The following table gathers the change in volume per atom and distance to the site's neighbours of 8 point defects in crystals that contain silicon. All values come from calculations with PBEsol, carried out in VASP 6.6.1.

```json
[
  {"crystal": "KAlSiO4", "crystal structure": "P31c", "defect": "25% Ba", "change in volume (%)": -0.064, "mean distance to neighbours (Å)": 2.9315},
  {"crystal": "CdCu2SiSe4", "crystal structure": "I-4", "defect": "Bi-doped, cell of 32 atoms", "change in volume (%)": 2.406, "mean distance to neighbours (Å)": 2.8192},
  {"crystal": "SiGe2C", "crystal structure": "Cm", "defect": "12.5% Ga", "change in volume (%)": -1.010, "mean distance to neighbours (Å)": 2.2304},
  {"crystal": "SiGe5N8", "crystal structure": "Pm", "defect": "10% Sb", "change in volume (%)": 2.428, "mean distance to neighbours (Å)": 2.0409},
  {"crystal": "Si5GeN8", "crystal structure": "I-4", "defect": "Al-doped, cell of 28 atoms", "change in volume (%)": 1.525, "mean distance to neighbours (Å)": 1.8589},
  {"crystal": "SiGe2Sn3N8", "crystal structure": "Pm", "defect": "11.1% V", "change in volume (%)": -1.322, "mean distance to neighbours (Å)": 1.8409},
  {"crystal": "Si4Ge2SnC3", "crystal structure": "R3m", "defect": "B-doped, cell of 30 atoms", "change in volume (%)": -2.424, "mean distance to neighbours (Å)": 1.6402},
  {"crystal": "Si3Ge3N8", "crystal structure": "Pm", "defect": "B-doped, cell of 28 atoms", "change in volume (%)": -2.275, "mean distance to neighbours (Å)": 1.6311}
]
```

In the table, KAlSiO4 with 25% Ba has the largest distance to the site's neighbours and B-doped Si3Ge3N8 the smallest, with values of 2.9315 Å and 1.6311 Å respectively. In most cases, a crystal with a larger change in volume per atom also has a larger distance to the site's neighbours, though this should be read as a tendency rather than a strict rule. The tendency does not hold for SiGe5N8 with 10% Sb and KAlSiO4 with 25% Ba. With a larger change in volume per atom (2.428 % against −0.064 %), SiGe5N8 with 10% Sb still has a smaller distance to the site's neighbours (2.0409 Å against 2.9315 Å). Compare Bi-doped CdCu2SiSe4 with SiGe5N8 with 10% Sb: their change in volume per atom is almost the same, 2.406 % against 2.428 %, while their distance to the site's neighbours stands well apart, 2.8192 Å against 2.0409 Å. Splitting the table into the 4 crystals that contain nitrogen and those that do not, we find mean values of the distance to the site's neighbours of 1.8430 Å and 2.4053 Å respectively.